# Densities of states at the Fermi level across crystals of four elements

For 7 crystals of four elements I calculated the densities of states at the Fermi level with PBE, using VASP 6.6.1, and collected the results in the table below. Before these calculations, the structures had been relaxed with a different method, PBEsol. Only the mean atomic mass is not a result of the calculations, since it is just the formula weight divided by the number of atoms.

| crystal | mean atomic mass (u) | DOS at the Fermi level (states/eV per atom) |
|---|---|---|
| Ti4In2BO (P-3m1) | 56 | 0.58 |
| Zn2Pb2As3P (R3m) | 100 | 0.12 |
| Rb2MoAsP (Immm) | 75 | 0.98 |
| SrNiCuAs2 (I-4m2) | 72 | 0.38 |
| Ta3Ru3SiGe2 (P-6) | 113 | 0.71 |
| Be2Pb2As3P (R3m) | 86 | 0.12 |
| SrSc2NbO6 (R32) | 37 | 0.59 |

Density of states at the Fermi level and mean atomic mass don't seem to be connected in any obvious way here.

Keep in mind that calculations like these do not tell you whether all of these crystals can be made. Some of them exist only on paper.